This table holds calculated values for 11 point defects in crystals that contain aluminium. It gives their defect formation energy, outward shift of the neighbours and maximum shift of a host atom. r2SCAN in VASP was used.

| crystal | crystal structure | defect | defect formation energy (eV) | mean outward shift of neighbours (Å) | max. shift of a host atom (Å) |
|---|---|---|---|---|---|
| Al3SbP2 | Cc | Sb-on-Al antisite (site 1 of 3), cell of 36 atoms | 2.82 | 0.221 | 0.409 |
| Al5Ni2 | P6_3/mmc | Al-on-Ni antisite (12-fold site), cell of 28 atoms | 2.84 | 0.046 | 0.243 |
| Al3Sn | I4/mmm | Al vacancy (site 2 of 2), cell of 31 atoms | −0.10 | −0.043 | 0.203 |
| AlInO3 | R3c | In vacancy, cell of 39 atoms | 8.59 | 0.127 | 0.191 |
| Zr2AlC | P6_3/mmc | Zr-on-Al antisite, cell of 32 atoms | 1.00 | 0.019 | 0.149 |
| AlCu | C2/m | Cu vacancy (site 1 of 3), cell of 29 atoms | 0.69 | −0.055 | 0.141 |
| AlGaAsN | P3m1 | Al-on-Ga antisite, cell of 36 atoms | −1.25 | −0.084 | 0.086 |
| Sc2AlInN4 | Pmm2 | In vacancy, cell of 31 atoms | 5.01 | 0.042 | 0.079 |
| TiTaNbAl9 | Fmm2 | Al vacancy (next to 8 Al, 1 Nb, 2 Ta and 1 Ti), cell of 35 atoms | 2.45 | −0.022 | 0.056 |
| Ti3Al8Mo | Imm2 | Ti-on-Al antisite (site 1 of 8), cell of 24 atoms | 0.10 | 0.001 | 0.033 |
| Al2GaSbAs2 | P3m1 | Ga-on-Al antisite (next to 1 As and 3 Sb), cell of 24 atoms | 0.10 | −0.006 | 0.022 |

The defect formation energy is highest for the In vacancy in AlInO3 (8.59 eV) and lowest for the Al-on-Ga antisite in AlGaAsN (−1.25 eV). Crystals with a larger outward shift of the neighbours mostly have a higher defect formation energy. Compare the Sb-on-Al antisite in Al3SbP2 and the In vacancy in Sc2AlInN4. The Sb-on-Al antisite in Al3SbP2 has a larger outward shift of the neighbours, 0.221 Å against 0.042 Å. Yet its defect formation energy is lower, 2.82 eV against 5.01 eV.

All defects are neutral. Atoms are exchanged with the pure elements.